All values below come from RPBE+D3 calculations in VASP and give the density, band gap and mean nearest-neighbour distance of 16 crystals that contain aluminium.

| crystal | density (g/cm³) | band gap (eV) | mean nearest-neighbour distance (Å) |
|---|---|---|---|
| LiAlSi (P4/nmm) | 1.96 | 0.00 | 2.568 |
| AlInSbP (R3m) | 4.42 | 0.00 | 2.573 |
| InAlSb2 (Pmn2_1) | 4.90 | 0.40 | 2.720 |
| InAlSb2 (P-4m2) | 4.90 | 0.47 | 2.737 |
| AlInAs2 (P-4m2) | 4.66 | 0.69 | 2.528 |
| Al2PCl (Pmn2_1) | 1.98 | 0.73 | 2.262 |
| AlBP2 (P-4m2) | 2.61 | 0.75 | 2.120 |
| Al4SeS3 (P-3m1) | 2.58 | 1.38 | 2.360 |
| AlAs (zinc blende) | 3.65 | 1.55 | 2.469 |
| AlP (zinc blende) | 2.34 | 1.68 | 2.372 |
| AlAs (wurtzite) | 3.65 | 1.78 | 2.467 |
| Al2CdTe4 (I-4) | 4.89 | 1.79 | 2.675 |
| AlInO3 (R3) | 5.66 | 2.29 | 1.971 |
| Al2GaInO6 (R3) | 5.24 | 2.97 | 1.920 |
| LaAlO3 (cubic perovskite) | 6.42 | 3.56 | 2.063 |
| AlGaO3 (R3) | 4.93 | 3.71 | 1.890 |

- Crystals with a larger band gap tend to have a smaller mean nearest-neighbour distance.
- Compare Al2CdTe4 with Al2PCl: the band gap of Al2CdTe4 is larger at 1.79 eV (against 0.73 eV), but its mean nearest-neighbour distance of 2.675 Å is larger than the 2.262 Å of Al2PCl.
- A further exception involves AlAs (wurtzite) and AlBP2. Of the two, AlAs (wurtzite) has the larger band gap (1.78 eV versus 0.75 eV) and yet the larger mean nearest-neighbour distance (2.467 Å versus 2.120 Å).
- Of all entries, AlGaO3 shows the smallest mean nearest-neighbour distance, 1.890 Å, and InAlSb2 (P-4m2) the largest mean nearest-neighbour distance, 2.737 Å.